Calculated longitudinal speed of sound, Debye temperature and shear modulus of crystals of three elements

For 16 crystals of three elements, the table gives longitudinal speed of sound, Debye temperature and shear modulus as calculated with MACE-MPA-0 in MACE 0.3.16. The mean atomic mass follows directly from each formula.

```json
[
  {"crystal": "Ag2PdSn (Pm)", "mean atomic mass (u)": 110, "longitudinal speed of sound (km/s)": 3.256, "elastic Debye temperature (K)": 182.8, "shear modulus (GPa)": 21},
  {"crystal": "CsSnCl3 (cubic perovskite)", "mean atomic mass (u)": 72, "longitudinal speed of sound (km/s)": 3.326, "elastic Debye temperature (K)": 184.5, "shear modulus (GPa)": 11},
  {"crystal": "GaIn2Sb3 (Pm)", "mean atomic mass (u)": 111, "longitudinal speed of sound (km/s)": 3.587, "elastic Debye temperature (K)": 195.9, "shear modulus (GPa)": 20},
  {"crystal": "InBSb2 (P3m1)", "mean atomic mass (u)": 92, "longitudinal speed of sound (km/s)": 3.475, "elastic Debye temperature (K)": 197.2, "shear modulus (GPa)": 18},
  {"crystal": "Hf2AlPt (Pmmm)", "mean atomic mass (u)": 145, "longitudinal speed of sound (km/s)": 3.964, "elastic Debye temperature (K)": 246.0, "shear modulus (GPa)": 49},
  {"crystal": "RuBiO3 (R3c)", "mean atomic mass (u)": 72, "longitudinal speed of sound (km/s)": 4.298, "elastic Debye temperature (K)": 283.5, "shear modulus (GPa)": 36},
  {"crystal": "Sc6VTe2 (P-62m)", "mean atomic mass (u)": 64, "longitudinal speed of sound (km/s)": 4.557, "elastic Debye temperature (K)": 286.0, "shear modulus (GPa)": 28},
  {"crystal": "NiCu2Ag (R3m)", "mean atomic mass (u)": 73, "longitudinal speed of sound (km/s)": 4.499, "elastic Debye temperature (K)": 312.1, "shear modulus (GPa)": 45},
  {"crystal": "HfMoS3 (P2_1/m)", "mean atomic mass (u)": 74, "longitudinal speed of sound (km/s)": 4.798, "elastic Debye temperature (K)": 346.9, "shear modulus (GPa)": 52},
  {"crystal": "Ir3RuSe8 (R-3)", "mean atomic mass (u)": 109, "longitudinal speed of sound (km/s)": 5.391, "elastic Debye temperature (K)": 389.7, "shear modulus (GPa)": 95},
  {"crystal": "TaWGe4 (P4/mmm)", "mean atomic mass (u)": 109, "longitudinal speed of sound (km/s)": 5.230, "elastic Debye temperature (K)": 401.4, "shear modulus (GPa)": 106},
  {"crystal": "MgHf2O5 (Cmcm)", "mean atomic mass (u)": 58, "longitudinal speed of sound (km/s)": 5.549, "elastic Debye temperature (K)": 416.4, "shear modulus (GPa)": 63},
  {"crystal": "GdGa3O6 (C2/m)", "mean atomic mass (u)": 46, "longitudinal speed of sound (km/s)": 5.619, "elastic Debye temperature (K)": 429.9, "shear modulus (GPa)": 55},
  {"crystal": "Co2NiRh (Pmm2)", "mean atomic mass (u)": 70, "longitudinal speed of sound (km/s)": 6.013, "elastic Debye temperature (K)": 466.2, "shear modulus (GPa)": 100},
  {"crystal": "AlIn3O6 (R-3)", "mean atomic mass (u)": 47, "longitudinal speed of sound (km/s)": 6.328, "elastic Debye temperature (K)": 472.4, "shear modulus (GPa)": 68},
  {"crystal": "Ta2Nb3N5 (Cm)", "mean atomic mass (u)": 71, "longitudinal speed of sound (km/s)": 7.675, "elastic Debye temperature (K)": 600.9, "shear modulus (GPa)": 173}
]
```

Crystals with a higher longitudinal speed of sound mostly have a higher Debye temperature as well. Compare GaIn2Sb3 with InBSb2: longitudinal speed of sound 3.587 km/s against 3.475 km/s, Debye temperature 195.9 K against 197.2 K. The longitudinal speed of sound of GaIn2Sb3 is higher, and still its Debye temperature is lower. At 600.9 K, the Debye temperature of Ta2Nb3N5 is the highest in the table. At 182.8 K, that of Ag2PdSn is the lowest.